**Calculated change in volume per atom and distance to the site's neighbours for aluminium-doped crystals**

This table holds calculated values of the change in volume per atom and distance to the site's neighbours for 10 aluminium-doped crystals. The calculations were done in the unnamed code at the PBEsol level.

```
crystal       crystal structure                                                             defect  change in volume (%)  mean distance to neighbours (Å)
SiGe3                      Pmm2  Al-doped, −3% biaxial strain in the (100) plane, cell of 64 atoms                  -0.1                             2.40
Ti3Ta2Si3                  Ama2                                         Al-doped, cell of 32 atoms                   0.6                             2.75
Si3C5                     P-43m                                         Al-doped, cell of 64 atoms                   2.4                             1.88
MgZnO2                   Pmc2_1                                         Al-doped, cell of 32 atoms                   0.2                             1.80
Co2B                     I4/mcm                                         Al-doped, cell of 24 atoms                   4.6                             2.25
Mo5Si3                   I4/mcm                                         Al-doped, cell of 48 atoms                   0.4                             2.58
ZnCdO2                    P-4m2                                         Al-doped, cell of 32 atoms                  -0.7                             1.80
SiC                 zinc blende                                         Al-doped, cell of 54 atoms                   0.6                             1.98
La2Zn2SbAsO2               P4mm                                         Al-doped, cell of 32 atoms                   0.4                             2.79
Mg2Si              antifluorite                                         Al-doped, cell of 48 atoms                  -0.7                             2.63
```

Knowing the distance to the site's neighbours of a crystal here tells us little about its change in volume per atom.